For 13 crystals with the antifluorite structure, the table reports the mean nearest-neighbour distance and minimum optical phonon frequency. All entries come from HSE06 calculations that we run in the unnamed plane-wave code.

| crystal | mean nearest-neighbour distance (Å) | min. optical phonon at Γ (cm⁻¹) |
|---|---|---|
| Li2O | 1.978 | 452 |
| Be2Si | 2.284 | 377 |
| Al2Co | 2.421 | 271 |
| Zn2Si | 2.558 | 138 |
| Zn2Ge | 2.608 | 132 |
| In2Rh | 2.736 | 143 |
| Mg2Si | 2.744 | 264 |
| In2Pd | 2.772 | 127 |
| Cd2Pt | 2.775 | 119 |
| Zn2Sn | 2.777 | 110 |
| Cd2Si | 2.789 | 104 |
| In2Au | 2.853 | 113 |
| In2Ag | 2.884 | 99 |

With 2.884 Å, In2Ag reaches the largest mean nearest-neighbour distance of the set. Li2O marks the other end with 1.978 Å. The mean nearest-neighbour distance and the minimum optical phonon frequency run in opposite directions: where the mean nearest-neighbour distance is larger, the minimum optical phonon frequency is usually lower. Mg2Si and Zn2Si illustrate a departure: the mean nearest-neighbour distance is 2.744 Å for Mg2Si and 2.558 Å for Zn2Si, but the minimum optical phonon frequency of Mg2Si (264 cm⁻¹) is higher than that of Zn2Si (138 cm⁻¹).